Worked example: the maximum zone-centre phonon frequency without LO shift, minimum optical phonon frequency and effective electron mass of crystals that contain zinc

For 12 crystals that contain zinc, the maximum zone-centre phonon frequency without LO shift, minimum optical phonon frequency and effective electron mass were computed with PBEsol. The program used was VASP 6.6.1. The table summarises the results.

<table>
<tr><th>crystal</th><th>max. phonon at Γ, no LO shift (cm⁻¹)</th><th>min. optical phonon at Γ (cm⁻¹)</th><th>electron mass (mₑ)</th></tr>
<tr><td>ZnBe3O4 (Amm2)</td><td>900.35</td><td>104</td><td>0.463</td></tr>
<tr><td>SrZnO2 (R-3m)</td><td>752.72</td><td>117</td><td>0.509</td></tr>
<tr><td>Zn2AlGa3O8 (R-3m)</td><td>697.72</td><td>126</td><td>0.261</td></tr>
<tr><td>MgSc4ZnO8 (F-43m)</td><td>619.03</td><td>118</td><td>0.557</td></tr>
<tr><td>MgZnO2 (Pm)</td><td>594.79</td><td>82</td><td>0.256</td></tr>
<tr><td>Rb2BaZnF6 (P4/mmm)</td><td>566.64</td><td>−181</td><td>0.558</td></tr>
<tr><td>ZnSnO2 (Pmmn)</td><td>499.56</td><td>−48</td><td>0.130</td></tr>
<tr><td>MgZn5S6 (Pmm2)</td><td>371.87</td><td>48</td><td>0.182</td></tr>
<tr><td>Zn3TeSeS (P3m1)</td><td>302.95</td><td>44</td><td>0.103</td></tr>
<tr><td>Mg3ZnSe4 (P-6m2)</td><td>293.19</td><td>−46</td><td>0.162</td></tr>
<tr><td>Zn3Te2Se (P3m1)</td><td>216.93</td><td>37</td><td>0.092</td></tr>
<tr><td>Zn2TeSe (R3m)</td><td>212.43</td><td>45</td><td>0.083</td></tr>
</table>

In most cases, a crystal whose effective electron mass is larger also has a maximum zone-centre phonon frequency without LO shift that is higher. Not every crystal fits this picture. For Rb2BaZnF6 the effective electron mass is 0.558 mₑ, which is larger than the 0.463 mₑ of ZnBe3O4, but for ZnBe3O4 the maximum zone-centre phonon frequency without LO shift is 900.35 cm⁻¹, and that of Rb2BaZnF6, 566.64 cm⁻¹, is lower. The effective electron mass ranges from 0.083 mₑ for Zn2TeSe to 0.558 mₑ for Rb2BaZnF6. Of the crystals in the table, 4 contain selenium. Their mean effective electron mass is 0.110 mₑ, whereas the remaining crystals have a mean of 0.365 mₑ. In the table of phonon frequencies, a negative value should be read as an imaginary frequency. Such a frequency indicates that the structure is not stable in this form.